Crystals that contain tellurium, bulk modulus, shear modulus, maximum zone-centre phonon frequency without LO shift and volume per atom

We ran SevenNet-0+D3(BJ) calculations in SevenNet for 9 crystals that contain tellurium. The table gives the resulting bulk modulus, shear modulus, maximum zone-centre phonon frequency without LO shift and volume per atom for each of them.

| crystal | bulk modulus (GPa) | shear modulus (GPa) | max. phonon at Γ, no LO shift (cm⁻¹) | volume per atom (Å³) |
|---|---|---|---|---|
| Sr2ZnTeO6 (C2/m) | 122 | 36.07 | 703 | 12.7 |
| Mo2TeS3 (Imm2) | 59 | 16.73 | 461 | 19.5 |
| Mo2TeSeS2 (Pm) | 56 | 16.08 | 400 | 20.0 |
| Zn4TeSeS2 (P3m1) | 66 | 19.38 | 281 | 22.4 |
| Mn2Cd2Te3Se (Cm) | 45 | 8.22 | 220 | 30.9 |
| BiSbTeSe2 (P2/m) | 44 | 14.21 | 174 | 28.9 |
| ZnCdHgTe3 (P3m1) | 42 | 8.74 | 166 | 32.5 |
| Bi3SbTe4Se2 (Cm) | 44 | 13.24 | 162 | 31.2 |
| Bi2Sb2Te5Se (C2/m) | 39 | 11.46 | 162 | 31.7 |

Crystals with a larger volume per atom mostly have a lower shear modulus. An exception: Bi2Sb2Te5Se has a volume per atom of 31.7 Å³ and Mn2Cd2Te3Se one of 30.9 Å³, so the volume per atom of Bi2Sb2Te5Se is larger. Even so, the shear modulus of Bi2Sb2Te5Se (11.46 GPa) is higher than that of Mn2Cd2Te3Se (8.22 GPa). The mean shear modulus is 21.40 GPa for the 3 crystals that contain zinc and 13.32 GPa for all others.